The table lists the calculated mean nearest-neighbour distance and density of 9 crystals of two elements, obtained at the PET-OMat-S+D3(BJ) level with UPET 0.3.1. The column of mean atomic masses derived from the formulas, not from the calculations.

```
crystal  structure  mean nearest-neighbour distance (Å)  mean atomic mass (u)  density (g/cm³)
InTe      P6_3/mmc                                 2.82                 121.2              5.7
CuI         P4/nmm                                 2.64                  95.2              6.4
In2O3         Ia-3                                 2.16                  55.5              6.9
RuS2          Pa-3                                 2.24                  55.1              6.3
SbO2          C2/c                                 2.02                  51.3              6.6
SnF4          C2/c                                 2.11                  38.9              5.3
Nb2O5         C2/c                                 1.88                  38.0              5.1
MgF2          Pa-3                                 2.03                  20.8              3.4
Al2O3         C2/m                                 1.79                  20.4              3.6
```

Where the mean atomic mass was higher, the mean nearest-neighbour distance was usually larger too. A counterexample came from In2O3 and RuS2: with 55.5 u the mean atomic mass of In2O3 was higher than the 55.1 u of RuS2, but its mean nearest-neighbour distance of 2.16 Å was smaller than 2.24 Å.